The band gaps of crystals that contain oxygen from calculation

We calculated the band gaps of 8 crystals that contain oxygen with PBE+D3 in CP2K and list the results below. The crystal structures had been relaxed beforehand with PBEsol. The mean atomic mass is not a calculated result but follows directly from the chemical formula.

```
crystal            band gap (eV)  mean atomic mass (u)
La2O3 (P-3m1)                3.8                  65.2
SnPbOF2 (Pmmn)               2.1                  76.0
Cs2PbO3 (Cmcm)               1.8                  86.8
CsK3Pb2O6 (Pm)               1.5                  63.4
KLaSn2O6 (P4/mmm)            1.3                  51.1
Zn3CdO4 (Pm)                 0.3                  46.6
In2CuSnO6 (P-6m2)            0.0                  50.8
K6CO (P-6m2)                 0.0                  32.8
```

Crystals with a larger band gap tend to have a higher mean atomic mass as well. La2O3 is an exception: its band gap is larger than that of Cs2PbO3 (3.8 eV against 1.8 eV), yet its mean atomic mass is lower (65.2 u against 86.8 u).